**Calculated maximum shift of a host atom and defect formation energy for gallium vacancies in crystals that contain antimony**

For 13 gallium vacancies in crystals that contain antimony we calculated maximum shift of a host atom and defect formation energy with SevenNet-0, using SevenNet, and collected the results in the table.

| crystal | crystal structure | defect | max. shift of a host atom (Å) | defect formation energy (eV) |
|---|---|---|---|---|
| Ga4In2Sb5As | Pm | Ga vacancy (site 3 of 4), cell of 23 atoms | 1.9 | 1.36 |
| CaGa2Sb2 | R-3m | Ga vacancy, cell of 34 atoms | 0.5 | 0.91 |
| Ga4SbAs2P | Pm | Ga vacancy (next to 3 As and 1 Sb), −2.4% biaxial strain in the (001) plane, cell of 31 atoms | 0.4 | 1.49 |
| Ga4InSb5 | R3m | Ga vacancy (site 3 of 4), cell of 29 atoms | 0.4 | 1.34 |
| AlGa2SbAs2 | Cm | Ga vacancy (site 2 of 4), cell of 23 atoms | 0.4 | 1.57 |
| Ga5SbAs4 | R3m | Ga vacancy (site 3 of 5), cell of 29 atoms | 0.4 | 0.91 |
| GaIn2Sb3 | P3m1 | Ga vacancy, cell of 23 atoms | 0.4 | 1.15 |
| Ga2SbAs | R3m | Ga vacancy (next to 3 As and 1 Sb), cell of 27 atoms | 0.3 | 1.67 |
| Ga5Sb4As | R3m | Ga vacancy (site 5 of 5), cell of 29 atoms | 0.3 | 1.46 |
| Al3GaSb3As | R3m | Ga vacancy, cell of 31 atoms | 0.3 | 1.23 |
| GaIn3Sb3As | Pmm2 | Ga vacancy, cell of 31 atoms | 0.3 | 1.44 |
| GaInSb2 | P-4m2 | Ga vacancy, cell of 31 atoms | 0.3 | 1.09 |
| AlGa5Sb6 | C222 | Ga vacancy (site 3 of 3), cell of 23 atoms | 0.2 | 1.19 |

A mean defect formation energy of 1.39 eV holds for the 8 crystals that contain arsenic, compared with 1.14 eV for the others. In this table, the maximum shift of a host atom and the defect formation energy are not related in any clear way.

All defects here are neutral. Their energies are given for atoms exchanged with the pure elements.